# Table of density, elastic constant C11 and transverse speed of sound for crystals of two elements

The density, elastic constant C11 and transverse speed of sound given below were computed for 12 crystals of two elements at the LDA level, with GPAW 26.7.0 used for all runs. Measured volumes are usually slightly larger than those from LDA, and measured densities correspondingly slightly lower.

| crystal | structure | density (g/cm³) | C11 (GPa) | transverse speed of sound (km/s) |
|---|---|---|---|---|
| TaC | rock salt | 14.95 | 813 | 4.01 |
| ZrO2 | fluorite | 6.52 | 586 | 4.29 |
| ZrRu | CsCl type | 9.72 | 366 | 2.94 |
| HfNi2 | cubic Laves | 12.72 | 327 | 2.75 |
| Nb7Au | Im-3m | 10.42 | 304 | 2.69 |
| YNi2 | cubic Laves | 8.06 | 206 | 2.67 |
| CoBi | NiAs type | 12.75 | 205 | 2.29 |
| InPd | CsCl type | 11.06 | 171 | 1.76 |
| Cd3Ni | Cu3Au type | 10.09 | 142 | 1.85 |
| Mg2Ge | antifluorite | 3.24 | 118 | 3.75 |
| CaIn | CsCl type | 4.94 | 57 | 2.24 |
| LiIn | CsCl type | 5.67 | 55 | 2.11 |

Elastic constant C11 and transverse speed of sound follow each other loosely: the crystals with a higher elastic constant C11 are mostly those with a higher transverse speed of sound. An exception is found for YNi2 and Mg2Ge: YNi2 has the higher elastic constant C11 of the two (206 GPa against 118 GPa), yet its transverse speed of sound is lower (2.67 km/s against 3.75 km/s). Averaged over the 3 crystals that contain indium, the transverse speed of sound comes to 2.04 km/s, while the other crystals give a mean of 3.03 km/s. The highest transverse speed of sound in the table is found for ZrO2 (4.29 km/s), and the lowest transverse speed of sound for InPd (1.76 km/s).